Crystals that contain iron compared by bulk modulus, elastic constant C13, Poisson's ratio and longitudinal speed of sound

The table lists bulk modulus, elastic constant C13, Poisson's ratio and longitudinal speed of sound for 12 crystals that contain iron, calculated with MACE-MPA-0 in MACE 0.3.16.

\begin{tabular}{lrrrr}
\hline
crystal & bulk modulus (GPa) & C13 (GPa) & Poisson's ratio & longitudinal speed of sound (km/s) \\
\hline
VFeB (P-62m) & 218.22 & 156 & 0.2486 & 7.5 \\
FeNiO2 (P4/mmm) & 197.46 & 160 & 0.3422 & 7.0 \\
CrFe2Co2Ni7 (P-4m2) & 203.58 & 155 & 0.2748 & 6.4 \\
FeCoNi2 (P4/mmm) & 198.89 & 147 & 0.2884 & 6.2 \\
Zr6FeS2 (P-62m) & 151.33 & 131 & 0.3413 & 5.8 \\
Mn5Fe3 (I4/mmm) & 154.43 & 118 & 0.2536 & 5.7 \\
Al2Fe3Mo3 (R-3m) & 183.80 & 133 & 0.3844 & 5.6 \\
Ta2MnFe (P4/mmm) & 242.06 & 170 & 0.3187 & 5.2 \\
GaFe6Ge2 (P-62m) & 153.46 & 129 & 0.3888 & 5.0 \\
Fe7Ni2 (P-31m) & 131.16 & 69 & 0.3937 & 4.6 \\
LiFePt2 (P4/mmm) & 159.89 & 142 & 0.3271 & 4.2 \\
FeMoBiP (P3m1) & 107.47 & 67 & 0.3200 & 4.1 \\
\hline
\end{tabular}

No crystal in the table exceeds Ta2MnFe in elastic constant C13 (170 GPa), and none falls below FeMoBiP (67 GPa). Crystals with a higher elastic constant C13 tend to have a higher bulk modulus. Not every pair fits. Although the elastic constant C13 of FeNiO2 is higher than that of CrFe2Co2Ni7 (160 GPa, 155 GPa), its bulk modulus, 197.46 GPa, is lower than the 203.58 GPa of CrFe2Co2Ni7.